## Selected crystals that contain nitrogen: calculated density, formation energy and volume per atom

This table contains calculated density, formation energy and volume per atom for 11 crystals that contain nitrogen. Method: PBEsol. Code: VASP 6.6.1. The column of mean atomic mass is obtained directly from the composition.

```json
[
  {"crystal": "LiN3", "structure": "C2/m", "density (g/cm³)": 1.924, "mean atomic mass (u)": 12.24, "formation energy (eV/atom)": -0.24, "volume per atom (Å³)": 10.6},
  {"crystal": "Sc2CuSiN4", "structure": "P-6m2", "density (g/cm³)": 4.303, "mean atomic mass (u)": 29.70, "formation energy (eV/atom)": -0.83, "volume per atom (Å³)": 11.5},
  {"crystal": "ZrSiN2", "structure": "P4/mmm", "density (g/cm³)": 5.492, "mean atomic mass (u)": 36.83, "formation energy (eV/atom)": -0.73, "volume per atom (Å³)": 11.1},
  {"crystal": "Na2AgN", "structure": "P4/mmm", "density (g/cm³)": 3.000, "mean atomic mass (u)": 41.96, "formation energy (eV/atom)": 0.19, "volume per atom (Å³)": 23.2},
  {"crystal": "AlGa3TlN5", "structure": "R3m", "density (g/cm³)": 6.929, "mean atomic mass (u)": 51.06, "formation energy (eV/atom)": -0.42, "volume per atom (Å³)": 12.2},
  {"crystal": "Ba2Zr2N3F3", "structure": "P-4m2", "density (g/cm³)": 5.914, "mean atomic mass (u)": 55.61, "formation energy (eV/atom)": -2.34, "volume per atom (Å³)": 15.6},
  {"crystal": "ZrRu5N6", "structure": "P-3m1", "density (g/cm³)": 9.634, "mean atomic mass (u)": 56.72, "formation energy (eV/atom)": 0.15, "volume per atom (Å³)": 9.8},
  {"crystal": "TaNb4C2N3", "structure": "P-6m2", "density (g/cm³)": 9.431, "mean atomic mass (u)": 61.86, "formation energy (eV/atom)": -0.94, "volume per atom (Å³)": 10.9},
  {"crystal": "W2MoN3", "structure": "R3", "density (g/cm³)": 12.092, "mean atomic mass (u)": 84.28, "formation energy (eV/atom)": -0.26, "volume per atom (Å³)": 11.6},
  {"crystal": "AlIn2Sb2N", "structure": "Imm2", "density (g/cm³)": 5.824, "mean atomic mass (u)": 85.69, "formation energy (eV/atom)": -0.05, "volume per atom (Å³)": 24.4},
  {"crystal": "Hf2W3N5", "structure": "I4/mmm", "density (g/cm³)": 15.344, "mean atomic mass (u)": 97.85, "formation energy (eV/atom)": -0.80, "volume per atom (Å³)": 10.6}
]
```

The density does not follow the formation energy in any consistent way here. No crystal in the table exceeds Na2AgN in formation energy (0.19 eV/atom), and none falls below Ba2Zr2N3F3 (-2.34 eV/atom).